**Values of density and volume per atom for a set of crystals of three elements**

This table holds calculated density and volume per atom for 16 crystals of three elements. The method is LDA, and the program is VASP. Do not count the mean atomic mass among the results. You can work it out from the formula.

| crystal | mean atomic mass (u) | density (g/cm³) | volume per atom (Å³) |
|---|---|---|---|
| AlClO (Pmmn) | 26.14 | 3.1 | 14.22 |
| MgZn3S4 (P-43m) | 43.59 | 3.7 | 19.33 |
| Zn2GeS3 (P3m1) | 49.93 | 4.0 | 20.88 |
| B2AsN (P6/mmm) | 27.64 | 4.0 | 11.37 |
| Ca2AsI (R-3m) | 70.49 | 4.1 | 28.56 |
| CsGeBr3 (cubic perovskite) | 89.05 | 4.8 | 31.10 |
| ZrSiO4 (I4_1/amd) | 30.55 | 4.8 | 10.66 |
| ZnGeAs2 (P-4m2) | 71.96 | 5.5 | 21.84 |
| BaScO3 (cubic perovskite) | 46.06 | 5.5 | 13.95 |
| LiRhBr2 (Cmcm) | 67.41 | 5.8 | 19.29 |
| CdSnAs2 (I-42d) | 95.24 | 5.8 | 27.23 |
| LaMgO3 (cubic perovskite) | 42.24 | 6.1 | 11.42 |
| RbTeO3 (cubic perovskite) | 52.21 | 6.4 | 13.58 |
| SnPbSe2 (Imma) | 120.96 | 7.5 | 26.67 |
| HfTeS (P3m1) | 112.72 | 7.7 | 24.31 |
| TaVN2 (P4/mmm) | 64.98 | 11.4 | 9.45 |

Start with the extremes. CsGeBr3 has the largest volume per atom in the table, at 31.10 Å³. TaVN2 has the smallest, at 9.45 Å³. The volume per atom and the mean atomic mass tend to rise together in this table. A crystal with a larger volume per atom will most often have a higher mean atomic mass. A few may break the pattern. Not every pair follows the trend. For AlClO the volume per atom is 14.22 Å³ and the mean atomic mass is 26.14 u. For TaVN2 they are 9.45 Å³ and 64.98 u. So AlClO has the larger volume per atom, but its mean atomic mass is lower. In this table, 5 crystals contain oxygen. Their mean volume per atom is 12.77 Å³. The remaining crystals average 21.82 Å³.

LDA usually gives volumes slightly smaller than measured. Densities therefore come out slightly too high.